For 8 films with (11-20) faces, the ionisation energy, electron affinity and surface energy were calculated with PBE using GPAW 26.7.0, and the results are collected in the following table.

| crystal | crystal structure | film | ionisation energy (eV) | electron affinity (eV) | surface energy (J/m²) |
|---|---|---|---|---|---|
| HgCdTe2(11-20) | P3m1 | 11.7 Å | 5.19 | 4.27 | 0.131 |
| CdPbSeS(11-20) | R3m | 4.1 Å | 5.17 | 3.25 | 0.136 |
| K2NaCl3(11-20) | P-3m1 | 4.3 Å | 6.14 | 1.61 | 0.208 |
| Al2SbP(11-20) | R3m | 12.4 Å | 4.88 | 4.24 | 0.522 |
| LiCrSeS(11-20) | R3m | 7.2 Å | 4.61 | 4.56 | 0.746 |
| ZnGeN2(11-20) | R3m | 4.8 Å | 5.59 | 5.02 | 1.262 |
| LuYO3(11-20) | P3m1 | 5.5 Å | 3.91 | 1.75 | 1.465 |
| NaNbO2(11-20) | P6_3/mmc | 4.5 Å | 2.70 | 2.68 | 1.685 |

At one end of the range lies ZnGeN2(11-20), with an electron affinity of 5.02 eV. At the other lies K2NaCl3(11-20), with 1.61 eV. Here, electron affinity and ionisation energy vary without any clear connection between them.